Calculated substitution energy, distance to the site's neighbours and change in volume per atom of nitrogen-doped crystals

In the table I have put together the substitution energy, distance to the site's neighbours and change in volume per atom of 10 nitrogen-doped crystals. I calculated every value myself in the unnamed plane-wave code at the r2SCAN level.

| crystal | crystal structure | defect | substitution energy (eV) | mean distance to neighbours (Å) | change in volume (%) |
|---|---|---|---|---|---|
| AcH2 | fluorite | N-doped, cell of 48 atoms | -1.119 | 2.47 | 0.89 |
| Al4SbAs2P | P-42m | N-doped, cell of 64 atoms | 0.520 | 2.02 | -1.97 |
| ZrH2 | I4/mmm | N-doped, cell of 48 atoms | -1.485 | 2.17 | 1.79 |
| In2CO | P3m1 | N-doped, cell of 36 atoms | 2.793 | 2.19 | -0.14 |
| MgCu2O3 | Pmmn | N-doped, cell of 48 atoms | 3.756 | 1.98 | -0.15 |
| Ba2NaTa3O9 | P-3m1 | N-doped, cell of 30 atoms | 2.434 | 1.94 | 0.29 |
| ZrHf3O8 | P2/m | N-doped, cell of 24 atoms | 5.437 | 2.16 | 0.89 |
| Y2CO | R-3m | N-doped, cell of 28 atoms | 3.806 | 2.47 | 0.19 |
| Ga3BSbP3 | Pmm2 | N-doped, cell of 32 atoms | 1.160 | 1.80 | -1.07 |
| InCu7O4 | C2/m | N-doped, cell of 24 atoms | 2.790 | 1.81 | -1.79 |

As far as this table shows, the substitution energy does not follow the change in volume per atom in any obvious way. I split the table into the 6 crystals that contain oxygen and the rest. The first group has a mean substitution energy of 3.503 eV, the second one of -0.231 eV. At the top of the range for substitution energy is N-doped ZrHf3O8 with 5.437 eV, and at the bottom is N-doped ZrH2 with -1.485 eV. The defects are neutral, and their energies are for atoms exchanged with the pure elements.